All entries in the table come from optB88-vdW calculations in CP2K and give the effective hole mass and band gap of 20 crystals that contain antimony.

```
crystal,structure,hole mass (mₑ),band gap (eV)
CsSbP2O8,P-3,2.50,2.513
NbSbF8,Cmmm,1.98,2.333
TaSbCl8,Cmmm,1.12,1.268
NbSbCl8,Cmmm,1.05,1.028
SrPbSbI,R3m,0.54,1.272
Al7Sb2P5,R3m,0.31,0.405
Al6SbP5,P3m1,0.29,0.425
GeSb2Te2S2,R3m,0.29,0.492
GeBiSbTe4,R3m,0.21,0.317
Al6Sb3As2P,Cm,0.21,0.464
AlSb,wurtzite,0.20,1.058
ScPtSb,half-Heusler,0.19,0.568
BiSbTeSe2,R3m,0.17,0.375
Al6BiSb5,P-4m2,0.14,0.988
Ca6BiSbN2,Fm-3m,0.14,0.383
SnBiSbTe4,R3m,0.11,0.353
GeBi2Sb2Te7,P3m1,0.10,0.360
Ga5SbAsP3,P1,0.10,0.540
Ge2Sb2Te5,P-3m1,0.09,0.412
GaAlSb2,P-4m2,0.06,0.298
```

In most cases, the larger the band gap, the larger the effective hole mass. Ga5SbAsP3 runs against this trend: its band gap is larger than that of GeBiSbTe4 (0.540 eV against 0.317 eV), yet its effective hole mass is smaller (0.10 mₑ against 0.21 mₑ). GaAlSb2 sits at the bottom of the effective hole mass range with 0.06 mₑ, and CsSbP2O8 at the top with 2.50 mₑ.

Such calculations leave open whether all of these crystals can be made. Several are so far only on paper.